# Minimum direct gap, ionisation energy and electron affinity of films that contain sodium

For 13 films that contain sodium, minimum direct gap, ionisation energy and electron affinity were calculated with LAK using VASP 6.6.1. The results are given below. Prior to these calculations, all structures were relaxed with PBEsol.

```json
[
  {"crystal": "NaAsF6(001)", "crystal structure": "–", "film": "8 Å, F at the surface", "minimum direct gap (eV)": 6.3, "ionisation energy (eV)": 10.50, "electron affinity (eV)": 4.21},
  {"crystal": "NaCl(110)", "crystal structure": "rock salt", "film": "11.9 Å", "minimum direct gap (eV)": 5.1, "ionisation energy (eV)": 6.68, "electron affinity (eV)": 1.54},
  {"crystal": "Na2PS3(110)", "crystal structure": "C2/m", "film": "5.6 Å", "minimum direct gap (eV)": 3.8, "ionisation energy (eV)": 5.34, "electron affinity (eV)": 1.76},
  {"crystal": "NaAsBrF5(001)", "crystal structure": "–", "film": "8 Å, Br at the surface", "minimum direct gap (eV)": 3.8, "ionisation energy (eV)": 7.84, "electron affinity (eV)": 4.10},
  {"crystal": "NaC(110)", "crystal structure": "I4_1/acd", "film": "7.1 Å", "minimum direct gap (eV)": 3.7, "ionisation energy (eV)": 5.23, "electron affinity (eV)": 1.52},
  {"crystal": "Na2YBiS4(11-20)", "crystal structure": "–", "film": "8 Å, Y at the surface", "minimum direct gap (eV)": 3.3, "ionisation energy (eV)": 5.30, "electron affinity (eV)": 2.15},
  {"crystal": "NaNO2(100)", "crystal structure": "Imm2", "film": "5.3 Å", "minimum direct gap (eV)": 2.9, "ionisation energy (eV)": 5.62, "electron affinity (eV)": 2.90},
  {"crystal": "NaBiS2(11-20)", "crystal structure": "R-3m", "film": "8.0 Å", "minimum direct gap (eV)": 2.4, "ionisation energy (eV)": 4.98, "electron affinity (eV)": 2.75},
  {"crystal": "Na2BiSbS4(11-20)", "crystal structure": "–", "film": "8 Å, Sb at the surface", "minimum direct gap (eV)": 2.4, "ionisation energy (eV)": 5.02, "electron affinity (eV)": 2.82},
  {"crystal": "NaBeAs(11-20)", "crystal structure": "P6_3/mmc", "film": "3.8 Å", "minimum direct gap (eV)": 2.1, "ionisation energy (eV)": 4.42, "electron affinity (eV)": 2.41},
  {"crystal": "NaMgAs(100)", "crystal structure": "P4/nmm", "film": "10.9 Å", "minimum direct gap (eV)": 1.4, "ionisation energy (eV)": 4.39, "electron affinity (eV)": 3.07},
  {"crystal": "NaZnP(100)", "crystal structure": "P4/nmm", "film": "12.0 Å", "minimum direct gap (eV)": 1.4, "ionisation energy (eV)": 3.96, "electron affinity (eV)": 2.59},
  {"crystal": "Na3Bi(0001)", "crystal structure": "P6_3/mmc", "film": "19.3 Å", "minimum direct gap (eV)": 0.2, "ionisation energy (eV)": 2.83, "electron affinity (eV)": 2.68}
]
```

In general, where the ionisation energy is higher, the minimum direct gap is larger too. Compare NaNO2(100) (ionisation energy 5.62 eV, minimum direct gap 2.9 eV) with NaC(110) (ionisation energy 5.23 eV, minimum direct gap 3.7 eV). Here the crystal with the higher ionisation energy has the smaller minimum direct gap. Minimum direct gap ranges from 0.2 eV for Na3Bi(0001) to 6.3 eV for NaAsF6(001).